A table of 13 crystals that contain antimony is given below, with the density and minimum direct gap of each. These quantities were computed with PBEsol, and Quantum ESPRESSO 7.5 was used for the calculations.

| crystal | structure | density (g/cm³) | minimum direct gap (eV) |
|---|---|---|---|
| CaAlSbS | R3m | 3.07 | 1.585 |
| NaV4SbO12 | P-1 | 3.52 | 1.527 |
| AuW2SbO8 | P2 | 8.52 | 1.494 |
| SnSb2O6 | P-31m | 5.91 | 1.457 |
| OsSbS | P2_1/c | 10.39 | 1.323 |
| Al3InSbP3 | Pmm2 | 3.62 | 0.872 |
| LiSbTe2 | P-3m1 | 5.82 | 0.744 |
| Al4Sb2AsP | Pm | 3.78 | 0.642 |
| Al2Ga2Sb3As | P-4m2 | 4.82 | 0.561 |
| Al4Sb3As | Amm2 | 4.14 | 0.455 |
| Mg2SbBr | P-6m2 | 3.52 | 0.196 |
| AlCdSbS | R3m | 4.54 | 0.183 |
| Ca2AuSb | Heusler | 6.56 | 0.166 |

From these values, no clear connection between density and minimum direct gap can be drawn. If SnSb2O6 is compared with LiSbTe2, almost equal values of density are found, 5.91 g/cm³ and 5.82 g/cm³. The minimum direct gap is clearly different, though: 1.457 eV and 0.744 eV. For OsSbS, the density is highest in the table, at 10.39 g/cm³. For CaAlSbS, it is lowest, at 3.07 g/cm³.